# Minimum direct gaps in a set of crystals that contain zirconium

This table covers minimum direct gaps for 10 crystals that contain zirconium. The numbers come from calculations. They were run in Elk with LDA. Before these calculations, the structures were relaxed. The method for that step was PBE+D3(BJ). The atomic mass values are not results of the calculations. They follow from the composition in the formula.

```
crystal           minimum direct gap (eV)  mean atomic mass (u)
ZrPI (P3m1)                           1.6                 83.03
ZrHfSeS3 (P3m1)                       1.1                 74.14
ZrSeS (P3m1)                          1.1                 67.42
ZrSeS (C2/m)                          0.4                 67.42
ZrHfS4 (P-3m1)                        1.3                 66.33
ZrSnS4 (P3m1)                         1.4                 56.36
ZrS2 (CdI2 type)                      1.3                 51.78
ZrS2 (P4_2/nmc)                       0.8                 51.78
ZrNCl (R-3m)                          2.1                 46.89
ZrTiS4 (P3m1)                         0.3                 44.56
```

ZrNCl has the largest minimum direct gap in the table, at 2.1 eV. ZrTiS4 has the smallest, at 0.3 eV. In this set, the mean atomic mass does not follow the minimum direct gap in any clear way.